# Density of states near the Fermi level and net spin moment per atom across films with (001) faces

What this table holds is the density of states near the Fermi level and net spin moment per atom of 11 films with (001) faces. None of it is measured: every value comes from PBEsol calculations run in FLEUR MaX-R8.1. All crystal structures had been relaxed with PBE before these calculations were run.

| crystal | crystal structure | film | DOS within 0.2 eV of the Fermi level (states/eV per atom) | net moment per atom (μB) |
|---|---|---|---|---|
| Fe(001) | – | 10 Å, Fe at the surface | 1.18 | 2.5 |
| Fe3Co2(001) | – | 7 Å, Co at the surface | 1.02 | 2.3 |
| Fe2Co3(001) | I4/mmm | 14.2 Å | 0.70 | 2.1 |
| Fe2Ni(001) | I4/mmm | 16.6 Å | 0.91 | 2.0 |
| NdO(001) | rock salt | 5.0 Å | 6.35 | 1.9 |
| NdS(001) | rock salt | 5.8 Å | 7.62 | 1.9 |
| FeReMo(001) | – | 13 Å, Re at the surface | 1.01 | 0.8 |
| FeB(001) | Cmcm | 10.3 Å | 0.78 | 0.7 |
| Co2Ru3(001) | – | 10 Å, Co at the surface | 1.70 | 0.6 |
| Sr2VO4(001) | I4/mmm | 19.1 Å | 0.36 | 0.1 |
| Cu2Pd5(001) | – | 14 Å, Cu at the surface | 1.53 | 0.0 |

As far as this table goes, the density of states near the Fermi level and the net spin moment per atom have no clear connection. Of all the crystals here, the net spin moment per atom is largest for Fe(001) (2.5 μB) and smallest for Cu2Pd5(001) (0.0 μB).